**Product of resistivity and mean free path and formation energy computed for a set of crystals that contain silver**

The values of product of resistivity and mean free path and formation energy shown here for 10 crystals that contain silver were obtained from calculations with r2SCAN, run in the unnamed plane-wave code.

\begin{tabular}{lrrr}
\hline
crystal & structure & resistivity × mean free path (×10⁻¹⁶ Ω m²) & formation energy (eV/atom) \\
\hline
Ag3Pd & Cu3Au type & 9.99 & -0.07 \\
AlCuAg2 & P3m1 & 10.52 & 0.00 \\
TiAl2Ag & P3m1 & 11.61 & -0.03 \\
AgO & P4\_2/mmc & 17.65 & -0.15 \\
Ag3Au & Cu3Au type & 9.79 & -0.06 \\
AgMo3 & Cu3Au type & 7.81 & 0.45 \\
Nb3Ag & Cu3Au type & 6.09 & 0.27 \\
AgSn2 & fluorite & 9.01 & 0.13 \\
Ag3Pt & I4/mmm & 11.85 & -0.01 \\
AgW3 & Cmmm & 8.76 & 0.36 \\
\hline
\end{tabular}

Of all the entries, AgO reaches the largest product of resistivity and mean free path and Nb3Ag the smallest, with 17.65 ×10⁻¹⁶ Ω m² and 6.09 ×10⁻¹⁶ Ω m² respectively. There is a general tendency for a larger product of resistivity and mean free path to go with a lower formation energy. A departure from this pattern is seen for Ag3Pt and Ag3Pd. Their products of resistivity and mean free path are 11.85 ×10⁻¹⁶ Ω m² and 9.99 ×10⁻¹⁶ Ω m², so Ag3Pt has the larger product of resistivity and mean free path, but the formation energies are -0.01 eV/atom and -0.07 eV/atom, so the formation energy of Ag3Pt is higher. The comparison of AlCuAg2 with Ag3Au also runs against the tendency. The product of resistivity and mean free path of AlCuAg2 is larger (10.52 ×10⁻¹⁶ Ω m² versus 9.79 ×10⁻¹⁶ Ω m²), but its formation energy is higher (0.00 eV/atom versus -0.06 eV/atom).